### The volume per atom, formation energy and net spin moment per atom of crystals that contain germanium

For this report I calculated the volume per atom, formation energy and net spin moment per atom of 6 crystals that contain germanium with PBE, using VASP, and the results are collected in the table.

| crystal | structure | volume per atom (Å³) | formation energy (eV/atom) | net moment per atom (μB) |
|---|---|---|---|---|
| Cr5CuGe3 | P6_3/mcm | 13.17 | 0.097 | 0.783 |
| FeMoGe2 | P2_1 | 14.54 | −0.055 | 0.460 |
| Y3V8MnGe10 | Cm | 16.06 | −0.413 | 0.086 |
| TiCoGe | P-62m | 13.78 | −0.593 | 0.083 |
| Co5Ge3C | P6_3/mcm | 11.43 | −0.022 | 0.000 |
| Ni7Cu6Ge2 | Fd-3m | 12.05 | −0.039 | 0.000 |

Of all the crystals in the table, Y3V8MnGe10 has the largest volume per atom (16.06 Å³) and Co5Ge3C the smallest (11.43 Å³). Crystals with a larger volume per atom mostly have a lower formation energy, though this is a tendency and not a strict rule. For Cr5CuGe3 and Co5Ge3C, the relation is reversed. The volume per atom of Cr5CuGe3 is larger (13.17 Å³ against 11.43 Å³), but its formation energy is higher (0.097 eV/atom against −0.022 eV/atom).

I should mention that volumes from PBE are usually slightly larger than measured, which makes the densities slightly too low.